### Computed lattice parameter a, Young's modulus and Debye temperature for crystals with the cubic perovskite structure

For 17 crystals with the cubic perovskite structure I ran PET-MAD-S 1.6 calculations in UPET 0.3.1 to get the lattice parameter a, Young's modulus and Debye temperature. The values are in the table.

| crystal | a (Å) | Young's modulus (GPa) | elastic Debye temperature (K) |
|---|---|---|---|
| CsCdCl3 | 5.2547 | 43.6 | 221.69 |
| BaTaO3 | 4.0864 | 252.0 | 463.53 |
| NaMgF3 | 3.8854 | 121.2 | 589.87 |
| KMgF3 | 3.9752 | 131.3 | 580.84 |
| MgAgF3 | 3.9055 | 112.4 | 417.89 |
| CaMoO3 | 3.9271 | 162.8 | 502.97 |
| CsSrF3 | 4.7632 | 56.4 | 270.16 |
| BaNaF3 | 4.2019 | 98.0 | 383.11 |
| RbHgCl3 | 5.2894 | 33.2 | 181.61 |
| SrGeO3 | 3.8064 | 334.3 | 695.34 |
| CsPbI3 | 6.3471 | 18.6 | 110.89 |
| KTaSe3 | 5.0806 | 92.7 | 278.81 |
| MoPbO3 | 3.9887 | 155.3 | 357.40 |
| LiSrH3 | 3.8013 | 99.9 | 584.50 |
| NaMoO3 | 3.8644 | 239.3 | 647.59 |
| BaNbO3 | 4.1021 | 238.4 | 517.85 |
| CsHgF3 | 4.5863 | 48.4 | 203.28 |

The Young's modulus of SrGeO3, 334.3 GPa, is the highest Young's modulus here, while that of CsPbI3, 18.6 GPa, is the lowest Young's modulus. On the whole the Debye temperature goes up with the Young's modulus, with some exceptions. I note BaTaO3 as an exception. Against NaMgF3, it has the higher Young's modulus (252.0 GPa against 121.2 GPa), while its Debye temperature is lower (463.53 K against 589.87 K). The 6 crystals that contain oxygen have a mean Young's modulus of 230.4 GPa, the others one of 77.8 GPa.